## Calculated formation energy and maximum zone-centre phonon frequency without LO shift for crystals of space group Cmmm that contain oxygen

The table below lists formation energy and maximum zone-centre phonon frequency without LO shift for 13 crystals of space group Cmmm that contain oxygen, all calculated with SevenNet-0 in SevenNet.

```json
[
  {"crystal": "RhIrO4", "formation energy (eV/atom)": -0.80, "max. phonon at Γ, no LO shift (cm⁻¹)": 675},
  {"crystal": "TiIr3O8", "formation energy (eV/atom)": -1.32, "max. phonon at Γ, no LO shift (cm⁻¹)": 690},
  {"crystal": "Sr3HfPb2O9", "formation energy (eV/atom)": -2.23, "max. phonon at Γ, no LO shift (cm⁻¹)": 738},
  {"crystal": "Sr3TiRu2O9", "formation energy (eV/atom)": -2.25, "max. phonon at Γ, no LO shift (cm⁻¹)": 693},
  {"crystal": "NbAl3O7", "formation energy (eV/atom)": -2.32, "max. phonon at Γ, no LO shift (cm⁻¹)": 1010},
  {"crystal": "ZrHf2Pb3O9", "formation energy (eV/atom)": -2.53, "max. phonon at Γ, no LO shift (cm⁻¹)": 773},
  {"crystal": "ScNbO4", "formation energy (eV/atom)": -3.00, "max. phonon at Γ, no LO shift (cm⁻¹)": 743},
  {"crystal": "ZrTiO4", "formation energy (eV/atom)": -3.16, "max. phonon at Γ, no LO shift (cm⁻¹)": 734},
  {"crystal": "Sr3Zr2TiO9", "formation energy (eV/atom)": -3.20, "max. phonon at Γ, no LO shift (cm⁻¹)": 810},
  {"crystal": "Ba2SrZr3O9", "formation energy (eV/atom)": -3.25, "max. phonon at Γ, no LO shift (cm⁻¹)": 768},
  {"crystal": "LuTaO4", "formation energy (eV/atom)": -3.26, "max. phonon at Γ, no LO shift (cm⁻¹)": 768},
  {"crystal": "Y3NbO7", "formation energy (eV/atom)": -3.27, "max. phonon at Γ, no LO shift (cm⁻¹)": 701},
  {"crystal": "La3NbO7", "formation energy (eV/atom)": -3.30, "max. phonon at Γ, no LO shift (cm⁻¹)": 637}
]
```

The formation energy runs from -3.30 eV/atom for La3NbO7 up to -0.80 eV/atom for RhIrO4. Sorting by maximum zone-centre phonon frequency without LO shift leaves the formation energy column without any clear trend. For Sr3TiRu2O9 and Y3NbO7 the maximum zone-centre phonon frequency without LO shift is close, 693 cm⁻¹ against 701 cm⁻¹. The formation energy is not: -2.25 eV/atom against -3.27 eV/atom.